This table holds calculated values of the ionisation energy and band gap for 19 films that contain calcium. All calculations used PBE and were run in VASP. The crystal structures were relaxed beforehand with PBEsol, a different method from the one used for these values.

\begin{tabular}{lrrrr}
\hline
crystal & crystal structure & film & ionisation energy (eV) & band gap (eV) \\
\hline
CaF2(010) & Pnma & 5.3 Å & 8.44 & 6.9 \\
CaHgF4(010) & Cmmm & 11.1 Å & 7.03 & 1.9 \\
CaCdF4(11-20) & R-3m & 7.6 Å & 6.96 & 4.1 \\
SrCaF4(110) & – & 8 Å, Ca at the surface & 6.85 & 5.6 \\
CaCl2(110) & fluorite & 11.7 Å & 6.17 & 4.5 \\
CaC2(010) & C2/c & 8.2 Å & 5.28 & 2.0 \\
CaMgTe2(110) & – & 9 Å, Mg at the surface & 5.07 & 0.9 \\
CaHF(110) & half-Heusler & 11.5 Å & 4.86 & 3.9 \\
Ba3Ca2S5(110) & – & 11 Å, Ca at the surface & 4.49 & 1.4 \\
CaCdAsBr(11-20) & P-6m2 & 9.6 Å & 4.49 & 1.5 \\
CaTe(110) & – & 9 Å, Ca at the surface & 4.41 & 1.6 \\
CaCd2As2(11-20) & P-3m1 & 8.7 Å & 4.20 & 0.5 \\
Ca3In2As4(001) & Pnnm & 8.7 Å & 4.04 & 0.4 \\
CaAl2Si2(11-20) & – & 8 Å, Ca at the surface & 3.88 & 0.4 \\
SrCaO4(100) & I422 & 12.1 Å & 3.72 & 2.4 \\
CaScTlN2(11-20) & R3m & 5.1 Å & 3.67 & 1.1 \\
SrCaAl4Si4(11-20) & – & 8 Å, Sr at the surface & 3.42 & 0.3 \\
Ca2IN(11-20) & R-3m & 3.8 Å & 3.33 & 1.4 \\
Ca2NCl(11-20) & R-3m & 10.9 Å & 2.95 & 1.3 \\
\hline
\end{tabular}

- The band gap and the ionisation energy broadly follow each other in this table: where one is larger, the other is mostly higher.
- Against the tendency, the ionisation energy of SrCaO4(100) is lower than that of CaMgTe2(110) (3.72 eV against 5.07 eV), even though SrCaO4(100) has the larger band gap (2.4 eV against 0.9 eV).
- Splitting the table helps here: 5 crystals contain fluorine, with a mean ionisation energy of 6.83 eV, while the other crystals average 4.22 eV.
- At the top of the range in ionisation energy sits CaF2(010) with 8.44 eV, and at the bottom Ca2NCl(11-20) with 2.95 eV.